Crystals of four elements, calculated band gaps

11 crystals of four elements. Columns: band gaps. Values calculated with evGW0@r2SCAN, run in VASP. Relaxation was done separately, with r2SCAN. The mean atomic mass column comes from the formula, not from the calculations.

```
crystal             band gap (eV)  mean atomic mass (u)
Ba2ZrSnO6 (Fm-3m)           6.403                    58
Ba3HfSnO7 (I4mm)            4.921                    68
Ba2HfTiO6 (Fm-3m)           4.513                    60
BaCaSn2O6 (P4/mmm)          3.416                    51
BaZrAl2O6 (P4/mmm)          3.230                    38
AlBPN (P3m1)                2.368                    21
Cs2Mg2SbP (P4mm)            2.047                    78
Zn2Si2As3P (C2)             1.741                    55
AlInBP3 (Cm)                1.534                    41
B3SbAsP (Cm)                1.296                    43
Zn2Sn2As3P (C2)             0.969                    78
```

Mean atomic mass and band gap show no consistent trend here. Mean band gap: 4.497 eV for the 5 crystals that contain oxygen, 1.659 eV for the others.